We start from 16 films that contain sulfur. For each of them the table gives the surface energy and mean nearest-neighbour distance, calculated at the PET-MAD-S 1.6 level with UPET 0.3.1.

```
crystal,crystal structure,film,surface energy (J/m²),mean nearest-neighbour distance (Å)
Cu2SiSeS2(010),Imm2,22.0 Å,0.34,2.19
InTlS2(11-20),R-3m,3.8 Å,0.21,2.64
GaAgSeS(010),Cc,4.1 Å,0.34,2.33
Cd2HgSeS2(010),Cm,6.2 Å,0.39,2.51
WSnTe2S2(110),Imm2,10.7 Å,0.32,2.54
ZnCuS2(11-20),P3m1,9.4 Å,0.53,2.23
BaTiS4(001),C2/c,5.6 Å,0.24,2.31
ZnS(110),zinc blende,13.3 Å,0.54,2.30
Mg3TeSeS(100),Imm2,6.4 Å,0.53,2.51
Lu4S5O(100),C2,19.6 Å,0.74,2.42
Be2CdHgS4(11-20),P3m1,9.3 Å,0.08,2.23
Pb2SeS(11-20),P3m1,10.4 Å,0.40,2.73
Ca2SF2(10-11),P-3m1,9.0 Å,1.33,2.31
LiNbS3(11-20),R3c,6.3 Å,0.32,2.30
NaBiS2(010),Fdd2,8.7 Å,0.30,2.65
Pb5SeS4(100),C2/m,18.5 Å,0.40,2.82
```

Knowing the surface energy of a crystal here tells us little about its mean nearest-neighbour distance. The mean nearest-neighbour distance is largest for Pb5SeS4(100), at 2.82 Å, and smallest for Cu2SiSeS2(010), at 2.19 Å.